Data for crystals of three elements: formation energy and net spin moment per atom

This table holds calculated formation energy and net spin moment per atom for 17 crystals of three elements. I ran the calculations in VASP at the PBEsol level. The mean atomic mass in the table is not a calculated result. It follows from the formula.

```
crystal            formation energy (eV/atom)  mean atomic mass (u)  net moment per atom (μB)
CoRu6Mo3 (P3m1)                        0.1103                 95.32                       0.1
CaMnZn (P4/nmm)                        0.1087                 53.47                       1.0
Co7Pd2Sn3 (P3m1)                       0.0046                 81.79                       0.8
FeCo4Pt3 (I4/mmm)                     -0.0657                109.60                       1.4
FeMoGe (P-62m)                        -0.1067                 74.81                       0.6
MnCo2Sn (Heusler)                     -0.1256                 72.88                       1.3
Al2Co3Au3 (Fmmm)                      -0.1357                102.71                       0.3
CdFeSe2 (Cm)                          -0.2024                 81.55                       0.0
FeSiGe (Fmmm)                         -0.2637                 52.19                       0.0
VSnSe4 (Pc)                           -0.3648                 80.92                       0.2
VNiAs2 (Pmn2_1)                       -0.4064                 64.87                       0.2
DyMn2Si2 (I4/mmm)                     -0.6530                 65.71                       1.6
FeTeO4 (Cmmm)                         -1.0877                 41.24                       0.7
Mn2Sb2O7 (Fd-3m)                      -1.5085                 42.31                       0.5
Fe4O3F5 (Cmcm)                        -1.6534                 30.53                       1.3
NiP2O6 (P-31m)                        -1.8127                 24.07                       0.2
Li2MnF6 (P-42_1m)                     -2.4301                 20.31                       0.3
```

I would point to CoRu6Mo3 and CaMnZn, whose formation energy is 0.1103 eV/atom and 0.1087 eV/atom, nearly the same, while the net spin moment per atom is 0.1 μB for CoRu6Mo3 and 1.0 μB for CaMnZn. There is no clear tendency linking the formation energy with the net spin moment per atom among these crystals.